Calculation setup: SevenNet-l3i5, code SevenNet. The table gives lattice parameter a and Poisson's ratio for 9 crystals of space group P4/mmm that contain tellurium.

| crystal | a (Å) | Poisson's ratio |
|---|---|---|
| Eu2TeS | 4.4334 | 0.229 |
| GeSnTe2 | 4.4084 | 0.248 |
| SnPbTe2 | 4.5937 | 0.261 |
| Mg2TeSe | 4.0729 | 0.266 |
| MnCdTe2 | 4.2396 | 0.309 |
| TaTeF2 | 4.1720 | 0.313 |
| Cd2TeS | 4.1479 | 0.319 |
| NbTeF2 | 4.2260 | 0.320 |
| TiPbTeO2 | 4.1112 | 0.355 |

Lattice parameter a and Poisson's ratio run against each other here: a larger lattice parameter a mostly comes with a lower Poisson's ratio. The tendency breaks for NbTeF2 and Mg2TeSe. Although the lattice parameter a of NbTeF2 (4.2260 Å) is larger than that of Mg2TeSe (4.0729 Å), the Poisson's ratio of NbTeF2 (0.320) is higher than that of Mg2TeSe (0.266). The largest lattice parameter a in the table belongs to SnPbTe2 (4.5937 Å), the smallest to Mg2TeSe (4.0729 Å).